The table below lists the calculated band gaps of 7 crystals that contain copper, obtained with HSEsol in VASP 6.6.1. These values were computed on structures relaxed beforehand with r2SCAN. The mean atomic mass is not a calculated result: it follows directly from the formula.

| crystal | structure | band gap (eV) | mean atomic mass (u) |
|---|---|---|---|
| GaCuS2 | Ama2 | 0.64 | 49.35 |
| InCuSe2 | I-42d | 0.67 | 84.08 |
| Cu2ZnSnSe4 | I-4 | 0.71 | 78.38 |
| Cu3PSe4 | Pmn2_1 | 1.07 | 67.19 |
| Cu2O | Pn-3m | 2.02 | 47.70 |
| GaCuS2 | I-42d | 2.10 | 49.35 |
| CuI | zinc blende | 2.52 | 95.22 |

The band gap ranges from 0.64 eV for GaCuS2 (Ama2) up to 2.52 eV for CuI. No clear connection between mean atomic mass and band gap can be read from these values. Splitting the table helps. For the 3 crystals that contain selenium, the mean band gap is 0.82 eV, and for the remaining ones it is 1.82 eV.